**Calculated minimum direct gap, electron affinity and ionisation energy for films with (110) faces**

This table gathers calculated minimum direct gap, electron affinity and ionisation energy for 9 films with (110) faces. The calculations were done in SIESTA with PBE. We took the crystal structures as relaxed beforehand with PBEsol.

| crystal | crystal structure | film | minimum direct gap (eV) | electron affinity (eV) | ionisation energy (eV) |
|---|---|---|---|---|---|
| Cs2PdF6(110) | Fm-3m | 9.5 Å | 2.0 | 5.075 | 7.079 |
| Mg2ZnCdO4(110) | P4mm | 8.8 Å | 1.9 | 3.306 | 4.651 |
| GeSn(110) | zinc blende | 10.8 Å, H-capped | 0.6 | 3.703 | 4.338 |
| MgZnHF3(110) | Cmcm | 13.5 Å | 5.5 | 2.203 | 7.696 |
| SnSe(110) | rock salt | 4.2 Å | 1.4 | 3.493 | 4.687 |
| GaN(110) | – | 10 Å, Ga at the surface | 1.8 | 3.960 | 5.655 |
| SiGe(110) | zinc blende | 9.8 Å, H-capped | 1.2 | 3.312 | 4.474 |
| CdGeAs2(110) | I-42d | 4.2 Å | 1.0 | 4.198 | 5.211 |
| AlGaO3(110) | C2/m | 11.6 Å | 2.0 | 3.866 | 5.811 |

As a rule of thumb for this table, the ionisation energy is higher in crystals whose minimum direct gap is larger. The tendency does not hold everywhere. Compare Mg2ZnCdO4(110) and CdGeAs2(110): the minimum direct gap is 1.9 eV for Mg2ZnCdO4(110) and 1.0 eV for CdGeAs2(110), while the ionisation energy is 4.651 eV for Mg2ZnCdO4(110) and 5.211 eV for CdGeAs2(110), so the ionisation energy of Mg2ZnCdO4(110) is lower. MgZnHF3(110) has the largest minimum direct gap here, 5.5 eV, while GeSn(110) has the smallest minimum direct gap, 0.6 eV.